### Data brief on films with (100) faces that contain oxygen: surface energy, ionisation energy, electron affinity and band gap

The table holds calculated surface energy, ionisation energy, electron affinity and band gap for 15 films with (100) faces that contain oxygen. All runs used PBEsol in Quantum ESPRESSO.

\begin{tabular}{lrrrrrr}
\hline
crystal & crystal structure & film & surface energy (J/m²) & ionisation energy (eV) & electron affinity (eV) & band gap (eV) \\
\hline
CaLaAlO4(100) & I4mm & 3.7 Å & 1.12 & 4.67 & 1.50 & 3.2 \\
Sr2ZrTiO6(100) & I4/m & 5.6 Å & 0.99 & 5.44 & 1.81 & 3.6 \\
LiSiNO(100) & Pca2\_1 & 7.8 Å & 1.66 & 6.06 & 2.50 & 3.6 \\
CaLi2SiO4(100) & I-42m & 5.0 Å & 1.00 & 6.65 & 3.08 & 3.6 \\
Mg2Sn3O8(100) & C2/m & 4.9 Å & 0.58 & 6.08 & 3.18 & 2.9 \\
BaSrZrTiO6(100) & I-4 & 11.4 Å & 1.10 & 6.06 & 3.19 & 2.9 \\
Ta2O5(100) & Pmmn & 9.6 Å & 0.84 & 6.15 & 3.82 & 2.3 \\
YTaO4(100) & P2\_1 & 10.2 Å & 1.22 & 6.82 & 3.84 & 3.0 \\
LaYV2O8(100) & I-4m2 & 7.3 Å & 0.48 & 7.18 & 4.06 & 3.1 \\
TiWO4(100) & Imm2 & 4.0 Å & 0.62 & 4.47 & 4.06 & 0.4 \\
TiSiO4(100) & C2/m & 4.4 Å & 1.26 & 5.98 & 4.25 & 1.7 \\
SiO2(100) & P4\_32\_12 & 12.6 Å & 2.06 & 6.87 & 4.40 & 2.5 \\
NbAlO4(100) & C2/m & 17.4 Å & 1.48 & 7.69 & 4.48 & 3.2 \\
SnSiO4(100) & Pmn2\_1 & 7.4 Å & 1.62 & 6.49 & 5.90 & 0.6 \\
VSnO4(100) & Cmmm & 6.5 Å & 0.78 & 6.52 & 6.12 & 0.4 \\
\hline
\end{tabular}

On the whole, a larger electron affinity mostly comes with a smaller band gap here. I note an exception in NbAlO4(100) and Ta2O5(100). The electron affinity is 4.48 eV for NbAlO4(100) and 3.82 eV for Ta2O5(100), and the band gap is 3.2 eV and 2.3 eV, so the band gap of NbAlO4(100) is larger. Mean band gap: 1.3 eV for the 3 crystals that contain tin, 2.8 eV for all others.